The table below lists the net spin moment per atom and volume per atom of 15 crystals that contain palladium, all calculated with PBEsol in VASP.

\begin{tabular}{lrrr}
\hline
crystal & structure & net moment per atom (μB) & volume per atom (Å³) \\
\hline
Mn2CoPd & P4/mmm & 2.241 & 12.8 \\
Fe3Pd & Cmmm & 2.078 & 12.4 \\
Fe4Ni2PdPt & P4/mmm & 1.621 & 12.1 \\
Fe3PdN & Pm-3m & 1.587 & 11.0 \\
LaGdPd4 & F-43m & 1.167 & 18.8 \\
Co3PdPt3 & R3 & 0.978 & 13.2 \\
CoPdPt & P3m1 & 0.855 & 13.6 \\
CoNi6Pd & Pmm2 & 0.743 & 11.0 \\
KEuAg5Pd5 & Cmm2 & 0.558 & 19.2 \\
NiPd & P6/mmm & 0.506 & 14.4 \\
Ni2PdPt2 & Cm & 0.483 & 13.2 \\
NiPd3 & P6\_3/mmc & 0.464 & 13.7 \\
VPd3 & Cu3Au type & 0.300 & 14.1 \\
Li3PdOs3O8 & R-3m & 0.212 & 10.2 \\
CoPdSi & P-62m & 0.148 & 12.2 \\
\hline
\end{tabular}

No crystal in the table has a volume per atom above that of KEuAg5Pd5 (19.2 Å³) or below that of Li3PdOs3O8 (10.2 Å³). We see no clear connection between the volume per atom and the net spin moment per atom in these crystals. The volume per atom barely differs between Fe3Pd (12.4 Å³) and CoPdSi (12.2 Å³). The net spin moment per atom does: 2.078 μB against 0.148 μB.